### Films with (001) faces: electron affinity and band gap

Each row holds one of 9 films with (001) faces, together with its electron affinity and band gap. The values come from HSE06 calculations run in Quantum ESPRESSO. All structures were first relaxed with PBEsol, and these relaxed structures were used here.

| crystal | crystal structure | film | electron affinity (eV) | band gap (eV) |
|---|---|---|---|---|
| CsCl(001) | rock salt | 13.8 Å | 0.8 | 5.85 |
| RbCl(001) | rock salt | 6.5 Å | 1.0 | 5.92 |
| Ba2Cl3F(001) | – | 9 Å, F at the surface | 1.0 | 5.98 |
| CsBr(001) | rock salt | 7.2 Å | 1.1 | 5.31 |
| CaS(001) | rock salt | 5.6 Å | 1.7 | 3.79 |
| Cu4Ag2S3(001) | – | 8 Å, Ag at the surface | 2.7 | 1.58 |
| LuN(001) | rock salt | 14.1 Å | 2.7 | 1.08 |
| Si(001) | diamond | 8.2 Å, H-capped | 3.4 | 2.18 |
| Ti3S2O4(001) | – | 7 Å, S at the surface | 5.5 | 2.03 |

At the top end of the electron affinity range stands Ti3S2O4(001) with 5.5 eV. The bottom end is CsCl(001) with 0.8 eV. A larger electron affinity usually comes with a smaller band gap in this table, with some exceptions.

One exception is Ti3S2O4(001): its electron affinity is larger than that of LuN(001) (5.5 eV against 2.7 eV), yet its band gap is larger, at 2.03 eV against 1.08 eV. Of the entries, 3 contain chlorine. Their mean electron affinity is 0.9 eV, while the remaining crystals average 2.9 eV.